For 8 magnesium vacancies in crystals that contain oxygen, I calculated the maximum shift of a host atom, outward shift of the neighbours and defect formation energy with PBEsol in the unnamed code. The results are in the table below.

```
crystal	crystal structure	defect	max. shift of a host atom (Å)	mean outward shift of neighbours (Å)	defect formation energy (eV)
Mg6NiO8	Fm-3m	Mg vacancy, cell of 29 atoms	0.1	0.08	8.4
Mg2HfGeO6	R3	Mg vacancy (site 2 of 2), cell of 39 atoms	0.3	0.11	8.9
MgZnO2	P3m1	Mg vacancy (site 1 of 3), cell of 47 atoms	0.2	0.13	7.7
Mg3Zn2O5	R-3m	Mg vacancy (site 1 of 2), cell of 39 atoms	0.2	0.13	7.6
Mg3MnZn2O6	P3m1	Mg vacancy (site 1 of 3), cell of 35 atoms	0.8	0.15	5.5
Mg2ZnCdO4	P3m1	Mg vacancy (site 2 of 2), cell of 31 atoms	0.3	0.21	8.5
Mg3Zn5O8	P3m1	Mg vacancy (site 3 of 3), cell of 47 atoms	0.3	0.23	8.5
MgCoO2	Pc	Mg vacancy, cell of 31 atoms	0.4	0.24	4.2
```

The outward shift of the neighbours ranges from 0.08 Å for the Mg vacancy in Mg6NiO8 to 0.24 Å for the Mg vacancy in MgCoO2. The maximum shift of a host atom and the outward shift of the neighbours tend to rise together: crystals with a larger maximum shift of a host atom mostly show a larger outward shift of the neighbours. For the Mg vacancy in Mg3MnZn2O6 and the Mg vacancy in Mg3Zn5O8 the tendency is reversed. The maximum shift of a host atom is 0.8 Å for the Mg vacancy in Mg3MnZn2O6 and 0.3 Å for the Mg vacancy in Mg3Zn5O8, while the outward shift of the neighbours is 0.15 Å and 0.23 Å, so that the outward shift of the neighbours of the Mg vacancy in Mg3MnZn2O6 is smaller despite its larger maximum shift of a host atom.

All defects considered here are neutral. Their energies are given for atoms exchanged with the pure elements.